Calculated work function and density of states near the Fermi level are given for 12 films with (10-10) faces, using r2SCAN as implemented in VASP 6.6.1. Geometry relaxation had been carried out with PBEsol before these calculations.

\begin{tabular}{lrrrr}
\hline
crystal & crystal structure & film & work function (eV) & DOS within 0.2 eV of the Fermi level (states/eV per atom) \\
\hline
Ni2P(10-10) & P-62m & 10.1 Å & 5.015 & 0.53 \\
CoNi2Si6(10-10) & P-3m1 & 6.6 Å & 4.904 & 0.49 \\
VP(10-10) & NiAs type & 8.0 Å & 4.845 & 0.91 \\
NiSb(10-10) & NiAs type & 13.6 Å & 4.680 & 0.55 \\
Tc(10-10) & hcp & 9.4 Å & 4.462 & 1.02 \\
TiWGe(10-10) & P-62m & 18.2 Å & 4.308 & 0.69 \\
V2WC3(10-10) & P-62c & 4.3 Å & 4.272 & 0.95 \\
Hf(10-10) & – & 11 Å, Hf at the surface & 3.921 & 1.23 \\
Hf2TaC3(10-10) & P-3m1 & 11.1 Å & 3.810 & 0.28 \\
Ti3Be2Ga(10-10) & P-3m1 & 14.6 Å & 3.542 & 0.92 \\
TiN(10-10) & NiAs type & 7.6 Å & 3.420 & 0.35 \\
Sr5Mg(10-10) & R32 & 8.1 Å & 2.623 & 1.17 \\
\hline
\end{tabular}

Among all entries, Hf(10-10) has the highest density of states near the Fermi level at 1.23 states/eV per atom, while Hf2TaC3(10-10) has the lowest at 0.28 states/eV per atom. The tabulated values show no consistent link between work function and density of states near the Fermi level. The work function barely separates CoNi2Si6(10-10) (4.904 eV) from VP(10-10) (4.845 eV), whereas the density of states near the Fermi level does (0.49 states/eV per atom versus 0.91 states/eV per atom).